## Density and estimated Vickers hardness of crystals that contain silicon

The density and estimated Vickers hardness of 11 crystals that contain silicon were calculated with r2SCAN. The program was VASP. The results are in the table. Note the mean atomic mass column. It is taken from the formula, not from the calculations.

\begin{tabular}{lrrr}
\hline
crystal & density (g/cm³) & mean atomic mass (u) & estimated Vickers hardness (GPa) \\
\hline
Si7C (Amm2) & 2.5 & 26.1 & 11.5 \\
Si7C (P-43m) & 2.5 & 26.1 & 12.5 \\
Si7Sn (P-43m) & 3.0 & 39.4 & 9.1 \\
Si3Ge (Cmcm) & 3.1 & 39.2 & 10.0 \\
Si3Sn (C2/m) & 3.6 & 50.7 & 8.1 \\
SiGe (Pm) & 3.9 & 50.4 & 9.5 \\
SiGe (P-3m1) & 3.9 & 50.4 & 9.5 \\
Si3Ge5 (Amm2) & 4.1 & 55.9 & 7.1 \\
SiSn (P6\_3mc) & 4.5 & 73.4 & 6.4 \\
SiSn (I2\_12\_12\_1) & 4.5 & 73.4 & 6.3 \\
SiGe7 (P-43m) & 4.9 & 67.1 & 8.7 \\
\hline
\end{tabular}

There is a trend. A higher mean atomic mass tends to go with a lower estimated Vickers hardness. SiGe (Pm) has a higher mean atomic mass than Si7Sn (50.4 u against 39.4 u). Yet its estimated Vickers hardness is higher: 9.5 GPa against 9.1 GPa. 4 crystals in the table contain tin. Their mean estimated Vickers hardness is 7.5 GPa. The other crystals have a mean estimated Vickers hardness of 9.8 GPa.